Calculations with G0W0@PBE, performed in VASP 6.6.1, yield the minimum direct gaps of the 10 crystals that contain titanium listed below. Structural relaxation preceded the calculations and was carried out with r2SCAN. The column of mean atomic masses does not derive from the calculations. It follows from the composition given by the formula.

```
crystal                    minimum direct gap (eV)  mean atomic mass (u)
TiRuO3 (R3c)                                   1.0                  39.4
TiO2 (fluorite)                                2.9                  26.6
PbTiO3 (cubic perovskite)                      3.1                  60.6
Hf3TiO8 (P2/m)                                 4.1                  59.3
PbTiO3 (Amm2)                                  4.1                  60.6
ZrTiO4 (P2_1)                                  4.1                  33.8
Ba2HfTiO6 (P4mm)                               4.2                  59.7
Cs2TiCl6 (Fm-3m)                               5.0                  58.5
TiO2 (P6_222)                                  5.7                  26.6
TiGeO4 (F-43m)                                 6.9                  30.7
```

With respect to the minimum direct gap, the extremes are TiGeO4 at 6.9 eV and TiRuO3 at 1.0 eV. A relation between the minimum direct gap and the mean atomic mass is not apparent from these data.